The table below lists density of states near the Fermi level and work function for 8 films that contain nitrogen, all calculated with HSE06 in the unnamed code. The geometries used here come from an earlier relaxation with r2SCAN.

| crystal | crystal structure | film | DOS within 0.2 eV of the Fermi level (states/eV per atom) | work function (eV) |
|---|---|---|---|---|
| Hf2NbVN4(010) | Cm | 7.8 Å | 0.24 | 3.5 |
| HfN(10-10) | NiAs type | 13.5 Å | 0.26 | 3.9 |
| Hf2TiN3(100) | P2_1/m | 16.2 Å | 0.29 | 3.9 |
| VMoN2(11-20) | P-6m2 | 7.0 Å | 0.29 | 4.7 |
| Hf2Ti2C3N(11-20) | R-3m | 6.3 Å | 0.30 | 3.0 |
| HfTiNbN3(11-20) | P3m1 | 4.6 Å | 0.33 | 3.4 |
| ThN(001) | rock salt | 15.4 Å | 0.35 | 2.2 |
| Ta2CN(110) | Cmc2_1 | 4.1 Å | 0.48 | 2.9 |

Of the crystals listed, Ta2CN(110) has the highest density of states near the Fermi level, 0.48 states/eV per atom, and Hf2NbVN4(010) the lowest, 0.24 states/eV per atom. The density of states near the Fermi level and the work function mostly move in opposite directions in this table. Against the trend, VMoN2(11-20) combines a higher density of states near the Fermi level than Hf2NbVN4(010) (0.29 states/eV per atom versus 0.24 states/eV per atom) with a larger work function (4.7 eV versus 3.5 eV). A mean density of states near the Fermi level of 0.28 states/eV per atom holds for the 5 crystals that contain hafnium. For the remaining crystals it is 0.37 states/eV per atom.